### Electron affinity, surface energy and ionisation energy of films with (100) faces that contain phosphorus

This table reports the electron affinity, surface energy and ionisation energy of 11 films with (100) faces that contain phosphorus, calculated with r2SCAN using VASP.

```
crystal         crystal structure    film  electron affinity (eV)  surface energy (J/m²)  ionisation energy (eV)
ThAgPO(100)                P4/nmm   7.9 Å                    3.01                  1.456                   3.299
Ag3PS4(100)                Pmn2_1   7.5 Å                    3.45                  0.302                   5.884
AlInAsP(100)               Pmn2_1   4.1 Å                    3.63                  0.633                   5.831
Al5AsP4(100)                 Imm2   3.9 Å                    3.63                  0.798                   6.210
In5Sb3P2(100)                Imm2   8.9 Å                    3.75                  0.485                   5.028
Ga3As2P(100)                I-4m2   8.0 Å                    3.98                  0.769                   5.301
AlGa4P5(100)                 Imm2   7.8 Å                    4.11                  0.943                   5.700
AlGa2P3(100)                   C2  11.6 Å                    4.18                  1.006                   5.681
Al5As3P2(100)               I-4m2   7.9 Å                    4.19                  0.914                   5.745
Al4InSb4P(100)                I-4  19.2 Å                    4.38                  1.021                   5.190
In5Sb2P3(100)                Imm2   6.5 Å                    4.42                  0.591                   5.189
```

Comparing the electron affinity with the ionisation energy across the table reveals no systematic trend. Splitting the table into the 3 crystals that contain antimony and the rest gives mean values of electron affinity of 4.18 eV and 3.77 eV, respectively. With 4.42 eV, In5Sb2P3(100) shows the largest electron affinity in the table, while the smallest electron affinity, 3.01 eV, belongs to ThAgPO(100).